### A table of Fermi velocity and density of states near the Fermi level for crystals that contain nickel

Below you will find 7 crystals that contain nickel, together with their Fermi velocity and density of states near the Fermi level. These numbers were calculated using FLEUR and PBE. The crystal structures used here had already been relaxed with PBEsol, which is a different method. The mean atomic mass is included for comparison. It follows from the formula rather than from the calculations.

| crystal | structure | mean atomic mass (u) | mean Fermi velocity (×10⁵ m/s) | DOS within 0.2 eV of the Fermi level (states/eV per atom) |
|---|---|---|---|---|
| MnInNiPt | F-43m | 106 | 5.4 | 0.590 |
| FeNiTe2 | P-3m1 | 92 | 3.0 | 0.935 |
| Ni2SbAs | P-6m2 | 79 | 5.8 | 0.519 |
| NbNi | R-3m | 76 | 4.3 | 1.015 |
| TiAlCoNi | Pmmm | 48 | 3.4 | 0.780 |
| AlNi | WC type | 43 | 6.2 | 0.377 |
| MgNiH2 | P4/mmm | 21 | 7.8 | 0.173 |

Broadly speaking, where the density of states near the Fermi level is higher, the Fermi velocity is lower. Compare NbNi with FeNiTe2. Although NbNi has the higher density of states near the Fermi level of the two (1.015 states/eV per atom and 0.935 states/eV per atom), its Fermi velocity of 4.3 ×10⁵ m/s is higher than the 3.0 ×10⁵ m/s of FeNiTe2.